Table: mean nearest-neighbour distance and minimum direct gap of crystals that contain oxygen

This entry records the mean nearest-neighbour distance and minimum direct gap of 14 crystals that contain oxygen. The values came from PBEsol calculations run in VASP.

```
crystal,mean nearest-neighbour distance (Å),minimum direct gap (eV)
CaTaVO6 (F-43m),1.959,0.6
Cd2AgBiO4 (Pmc2_1),2.162,1.0
MoTeO6 (P4mm),1.850,1.4
Hf2N2O (P2_1/m),2.054,1.7
Li2BiAsO6 (R3),1.926,1.8
Sr3HfTi2O9 (P4/mmm),2.120,2.1
PbH2O2 (Cm),1.292,2.5
HfWH2O6 (R-3),1.558,2.6
TaAl3O7 (C222_1),1.877,3.0
ZrTiGe2O8 (I-4m2),1.801,3.0
Ba2SrZr3O9 (P4/mmm),2.250,3.4
LaAlO3 (R3m),1.964,3.5
La2YAlO6 (R-3),2.045,4.3
Mg2SiO4 (Pbam),1.869,4.6
```

No clear relation between the mean nearest-neighbour distance and the minimum direct gap was seen in this table. Of the crystals in the table, Ba2SrZr3O9 had the largest mean nearest-neighbour distance (2.250 Å) and PbH2O2 the smallest mean nearest-neighbour distance (1.292 Å). The mean nearest-neighbour distance of Hf2N2O (2.054 Å) was close to that of La2YAlO6 (2.045 Å). Their minimum direct gap still differed clearly, at 1.7 eV against 4.3 eV.